# Median optical transition energy, onset of strong absorption and reflectance at 589 nm of crystals of space group P4mm

For each of 6 crystals of space group P4mm, the following table gives the median optical transition energy, onset of strong absorption and reflectance at 589 nm as calculated with HSE06 in VASP 6.6.1.

```
crystal  median optical transition energy (eV)  onset of absorption above 10 per μm (eV)  reflectance at 589 nm (%)
BaTiO3                                   9.207                                       4.4                       14.3
LiNbO3                                   9.092                                       5.3                       11.0
PbTiO3                                   8.008                                       4.7                       15.4
NaNbO3                                   7.951                                       4.2                       12.3
AgNbO3                                   7.942                                       4.2                       15.4
TiSnO3                                   7.596                                       3.7                       16.7
```

Moving to entries with a higher median optical transition energy, one usually finds that the onset of strong absorption is higher as well. Compared with LiNbO3, BaTiO3 has a higher median optical transition energy (9.207 eV vs. 9.092 eV) and still a lower onset of strong absorption (4.4 eV vs. 5.3 eV), contrary to the trend. At the upper end of the range of onset of strong absorption lies LiNbO3 with 5.3 eV, and at the lower end TiSnO3 with 3.7 eV.